# Calculated formation energy and band gap across crystals that contain barium

Using PBEsol in CP2K, we calculated the formation energy and band gap of 7 crystals that contain barium, and the results are listed below. Unlike the other columns, the mean atomic mass comes straight from the formula rather than from the calculations. Calculated with PBEsol, band gaps are usually somewhat smaller than in measurements.

| crystal | mean atomic mass (u) | formation energy (eV/atom) | band gap (eV) |
|---|---|---|---|
| BaGe (Cmcm) | 105.0 | −0.657 | 0.000 |
| Ba2SrZr3O9 (Pmm2) | 52.0 | −3.366 | 3.215 |
| BaPd2AsP (P4mm) | 91.2 | −0.746 | 0.000 |
| BaSrNb4O12 (P2/m) | 43.8 | −2.889 | 3.652 |
| Ba2VSiO6 (P4/mmm) | 45.0 | −2.703 | 0.000 |
| Ba2CaMoO6 (Fm-3m) | 50.7 | −2.794 | 2.101 |
| Ba2BrN (R-3m) | 92.1 | −1.381 | 1.205 |

The 4 crystals that contain oxygen have a mean band gap of 2.242 eV. The rest average 0.402 eV. Crystals with a higher formation energy tend to have a smaller band gap, though there are exceptions. Counterexample: BaSrNb4O12, formation energy −2.889 eV/atom, band gap 3.652 eV, against Ba2SrZr3O9, formation energy −3.366 eV/atom, band gap 3.215 eV. The formation energy is higher for BaSrNb4O12, the band gap larger.